The table below lists the effective electron mass, density and formation energy of 6 crystals of space group Cm that contain nitrogen, all calculated with PBEsol+D3(BJ) in SIESTA.

```
crystal	electron mass (mₑ)	density (g/cm³)	formation energy (eV/atom)
GaInH6N2F6	0.6	3.622	-1.6900
Al2InN3	0.2	4.895	-1.1466
Al3GaIn2N6	0.2	5.315	-1.0089
AlGaInN3	0.2	5.720	-0.8722
AlGa3In2N6	0.1	6.111	-0.7314
Ga2InN3	0.1	6.488	-0.5916
```

Rank these crystals by density and you get precisely their ranking by formation energy, without a single exception. Calculations of this kind cannot tell us whether all of these crystals can actually be made, and some of them exist only on paper.